The minimum optical phonon frequency, estimated Vickers hardness and mean nearest-neighbour distance of crystals of space group Pm that contain nitrogen

For 7 crystals of space group Pm that contain nitrogen, we collect here the minimum optical phonon frequency, estimated Vickers hardness and mean nearest-neighbour distance as calculated with PBE using VASP.

| crystal | min. optical phonon at Γ (cm⁻¹) | estimated Vickers hardness (GPa) | mean nearest-neighbour distance (Å) |
|---|---|---|---|
| Ga2In2AsN3 | 71.1 | 7.5 | 2.0794 |
| Al3InP2N2 | 81.8 | 8.6 | 2.0486 |
| Si3Ge2SnN8 | 90.6 | 12.1 | 1.7920 |
| Si2Ge3SnN8 | 91.5 | 11.2 | 1.8101 |
| Al3GaP2N2 | 115.6 | 10.1 | 2.0472 |
| GaAl3N4 | 172.3 | 17.6 | 1.9081 |
| AlGaB2N4 | 202.8 | 19.7 | 1.6534 |

Looking down the table, the crystals with a higher minimum optical phonon frequency mostly show a higher estimated Vickers hardness as well. Still, there are departures from the trend, such as Al3GaP2N2 and Si3Ge2SnN8. Here Al3GaP2N2 has the higher minimum optical phonon frequency, at 115.6 cm⁻¹ against 90.6 cm⁻¹, while its estimated Vickers hardness is lower, at 10.1 GPa against 12.1 GPa. Splitting the table helps here: the 4 crystals that contain aluminium average 143.1 cm⁻¹ in minimum optical phonon frequency, the remaining ones 84.4 cm⁻¹.